# Selected crystals that contain potassium and their calculated mean nearest-neighbour distance and entropy at 298 K

Calculations with PET-OMAD-S in UPET provided the mean nearest-neighbour distance and entropy at 298 K of the 10 crystals that contain potassium collected in the following table.

```
crystal,structure,mean nearest-neighbour distance (Å),entropy at 298 K (J/(K·mol of atoms))
Rb3KBr4,Pm-3m,3.39,53.37
K4ICl3,Pm-3m,3.25,47.56
KNa3Br4,Pm-3m,3.07,46.36
K2HgSnTe4,I-42m,3.00,49.55
KLaS2,R-3m,2.98,37.40
KNa7Se4,P-43m,2.96,39.03
KSnAs,P6_3mc,2.90,43.20
CsK3F4,Pm-3m,2.77,40.27
RbK3F4,Pm-3m,2.70,36.34
KHF2,I4/mcm,1.55,26.33
```

The largest mean nearest-neighbour distance in the table belongs to Rb3KBr4, with 3.39 Å. The smallest mean nearest-neighbour distance is that of KHF2, with 1.55 Å. The entropy at 298 K and the mean nearest-neighbour distance vary largely in the same direction: a higher entropy at 298 K usually coincides with a larger mean nearest-neighbour distance. KSnAs and KLaS2 do not follow the tendency. The entropy at 298 K is 43.20 J/(K·mol of atoms) for KSnAs and 37.40 J/(K·mol of atoms) for KLaS2, so higher for KSnAs, while the mean nearest-neighbour distance of KSnAs (2.90 Å) is smaller than that of KLaS2 (2.98 Å).